### Fermi velocity, density of states near the Fermi level and lattice parameter a across crystals of the CsCl type

This table holds calculated values of Fermi velocity, density of states near the Fermi level and lattice parameter a for 18 crystals of the CsCl type. The calculations used RPBE and were run in VASP. The mean atomic mass column is computed from the chemical formula alone.

| crystal | mean Fermi velocity (×10⁵ m/s) | DOS within 0.2 eV of the Fermi level (states/eV per atom) | a (Å) | mean atomic mass (u) |
|---|---|---|---|---|
| ZrOs | 8.9 | 0.2 | 3.298 | 140.7 |
| ZnCu | 13.3 | 0.3 | 3.006 | 64.5 |
| ZrRu | 6.4 | 0.3 | 3.289 | 96.1 |
| AlPd | 10.4 | 0.3 | 3.097 | 66.7 |
| NiSi | 6.7 | 0.3 | 2.856 | 43.4 |
| PtSi | 9.1 | 0.4 | 3.091 | 111.6 |
| AlCu | 8.2 | 0.4 | 3.024 | 45.3 |
| CuSn | 11.9 | 0.4 | 3.408 | 91.1 |
| InCu | 11.1 | 0.4 | 3.343 | 89.2 |
| CoB | 2.8 | 0.5 | 2.494 | 34.9 |
| GaNi | 6.6 | 0.5 | 2.948 | 64.2 |
| GaCo | 2.5 | 0.6 | 2.908 | 64.3 |
| MnZn | 3.5 | 0.7 | 3.048 | 60.2 |
| CaCd | 6.8 | 0.7 | 3.923 | 76.2 |
| CoSi | 2.5 | 0.8 | 2.802 | 43.5 |
| AlRu | 5.3 | 0.8 | 3.019 | 64.0 |
| YZn | 3.1 | 1.1 | 3.622 | 77.1 |
| LaZn | 3.7 | 1.1 | 3.812 | 102.1 |

The table shows a tendency for the Fermi velocity to drop as the density of states near the Fermi level rises. Compare LaZn and GaCo: the density of states near the Fermi level is 1.1 states/eV per atom for LaZn and 0.6 states/eV per atom for GaCo, while the Fermi velocity is 3.7 ×10⁵ m/s and 2.5 ×10⁵ m/s. Against the tendency, the Fermi velocity of LaZn is higher. Among the 4 crystals that contain copper, the Fermi velocity averages 11.1 ×10⁵ m/s. Outside this group the average is 5.6 ×10⁵ m/s.